## Minimum direct gap, electron affinity and ionisation energy for films with (11-20) faces

For 7 films with (11-20) faces we ran PBE+D3 calculations in CP2K. The table shows the resulting minimum direct gap, electron affinity and ionisation energy. All structures used here were first relaxed with PBE.

| crystal | crystal structure | film | minimum direct gap (eV) | electron affinity (eV) | ionisation energy (eV) |
|---|---|---|---|---|---|
| Zn6Cd2S7O(11-20) | – | 8 Å, O at the surface | 1.9 | 4.031 | 5.97 |
| GaInSb2(11-20) | R3m | 4.5 Å | 1.3 | 3.858 | 4.89 |
| CaCd2As2(11-20) | P-3m1 | 4.5 Å | 1.1 | 3.650 | 4.73 |
| Ca2NF(11-20) | R-3m | 7.1 Å | 1.0 | 1.868 | 2.86 |
| GaInAs2(11-20) | R3m | 8.4 Å | 0.9 | 4.012 | 4.95 |
| GaInSbP(11-20) | R3m | 8.6 Å | 0.9 | 3.959 | 4.82 |
| Na3Li3Sb2(11-20) | P3m1 | 10.1 Å | 0.7 | 2.666 | 3.36 |

The largest electron affinity in the table belongs to Zn6Cd2S7O(11-20) (4.031 eV). The smallest electron affinity belongs to Ca2NF(11-20) (1.868 eV). Crystals with a higher ionisation energy tend to have a larger electron affinity as well, though not in every case. Not every pair follows this. For GaInSb2(11-20) the ionisation energy is 4.89 eV and the electron affinity is 3.858 eV. For GaInSbP(11-20) they are 4.82 eV and 3.959 eV. So the higher ionisation energy here comes with the smaller electron affinity.